### Computed volume per atom and density of some crystals of space group I4/mmm

The table collects calculated volume per atom and density for 6 crystals of space group I4/mmm. The method was PBE+D4, and the unnamed program. Note the difference in kind: the mean atomic mass comes from the formula, not from the calculations.

| crystal | volume per atom (Å³) | density (g/cm³) | mean atomic mass (u) |
|---|---|---|---|
| In | 26.05 | 7.319 | 115 |
| Mg | 22.26 | 1.813 | 24 |
| Lu2BiN2 | 18.59 | 10.486 | 117 |
| SiO2 | 17.79 | 1.869 | 20 |
| Cu | 11.45 | 9.216 | 64 |
| Sc | 24.10 | 3.098 | 45 |

The volume per atom ranges from 11.45 Å³ for Cu to 26.05 Å³ for In. Knowing the volume per atom of a crystal in this table tells us little about its density. Mean atomic mass in u, divided by volume per atom in Å³ and multiplied by 1.6605, gives the density of the crystal in g/cm³.